Films that contain oxygen compared by ionisation energy, electron affinity and band gap

The ionisation energy, electron affinity and band gap of 6 films that contain oxygen were calculated with PBE in VASP and are gathered in the table that follows.

```
crystal        crystal structure                   film  ionisation energy (eV)  electron affinity (eV)  band gap (eV)
LaCuSO(100)               P4/nmm                  4.0 Å                     4.3                   2.924           1.34
PbSbClO2(100)               Cmcm                 11.4 Å                     6.1                   4.265           1.84
RbLaO2(11-20)               R-3m                  3.8 Å                     3.4                   1.200           2.16
ScInO3(001)                 C2/m                  6.6 Å                     6.4                   3.944           2.48
LiNbO3(10-11)                  –  9 Å, O at the surface                     7.3                   3.667           3.66
CO2(101)                P4_12_12                  9.9 Å                     9.4                   4.764           4.68
```

At 4.68 eV, the band gap of CO2(101) is the largest listed, whereas that of LaCuSO(100), at 1.34 eV, is the smallest. There is a broad tendency for the ionisation energy to follow the band gap, so that a larger band gap mostly comes with a higher ionisation energy. Not every pair follows it, however. For RbLaO2(11-20) the band gap is 2.16 eV and for LaCuSO(100) it is 1.34 eV, so RbLaO2(11-20) has the larger band gap, but its ionisation energy of 3.4 eV is lower than the 4.3 eV found for LaCuSO(100).